Screening results: maximum gap near the Fermi level and distance to the site's neighbours for point defects in crystals that contain sulfur

This table brings together the maximum gap near the Fermi level and distance to the site's neighbours of 20 point defects in crystals that contain sulfur. The numbers come from calculations with PBE in SIESTA 5.4.2.

| crystal | crystal structure | defect | max. gap near the Fermi level (eV) | mean distance to neighbours (Å) |
|---|---|---|---|---|
| Cd3Se2S | R3 | As-doped, cell of 24 atoms | 0.58 | 2.6339 |
| Mg2Zn3CdS6 | P3m1 | 16.7% P | 1.16 | 2.4232 |
| GaInSeS | – | Br-doped, sheet, cell of 36 atoms | 1.28 | 2.7765 |
| CdS2 | Pa-3 | 6.25% Cl | 0.99 | 2.7440 |
| ZrSnS4 | – | 25% Ga, sheet | 0.47 | 2.6181 |
| SrS | rock salt | O-doped, cell of 32 atoms | 2.58 | 2.8447 |
| MgCd2S3 | Pmn2_1 | 8.33% Sb | 0.69 | 2.7868 |
| ZnS | zinc blende | 6.25% P | 1.96 | 2.3428 |
| BPS4 | I-4 | Hg-doped, cell of 30 atoms | 2.09 | 2.5036 |
| MgCd4Se4S | Imm2 | 12.5% As | 0.70 | 2.6477 |
| Zr3HfS8 | Pm | Y-doped, cell of 24 atoms | 1.10 | 2.7486 |
| Be3HgS4 | Cm | 16.7% Ga | 1.08 | 2.4619 |
| ZnCd3Se2S2 | Pm | 8.33% In, +1.2% biaxial strain in the (001) plane | 0.68 | 2.6936 |
| MgPbSeS | R3m | P-doped, cell of 28 atoms | 0.87 | 2.7478 |
| NaLuS2 | R-3m | Bi-doped, cell of 28 atoms | 2.54 | 2.8340 |
| Zn3CdSeS3 | P3m1 | Al-doped, +3% biaxial strain in the (0001) plane, cell of 32 atoms | 1.33 | 2.3800 |
| CrCuS2 | R3m | Zn-doped, cell of 28 atoms | 0.68 | 2.6104 |
| Pb2SeS | P4/nmm | 25% P | 0.25 | 3.0330 |
| MgZn4Se2S3 | R3m | 11.1% Cl | 1.24 | 2.6685 |
| Zn2SeS | P-4m2 | Cl-doped, +3% biaxial strain in the (001) plane, cell of 32 atoms | 1.40 | 2.6450 |

Pb2SeS with 25% P stands out with the largest distance to the site's neighbours in the table (3.0330 Å), and ZnS with 6.25% P has the smallest distance to the site's neighbours (2.3428 Å). Across this set, knowing the distance to the site's neighbours of a crystal says little about its maximum gap near the Fermi level. Splitting the table helps here: crystals that contain zinc (6 of them) average 2.5255 Å in distance to the site's neighbours, the remaining ones 2.7136 Å.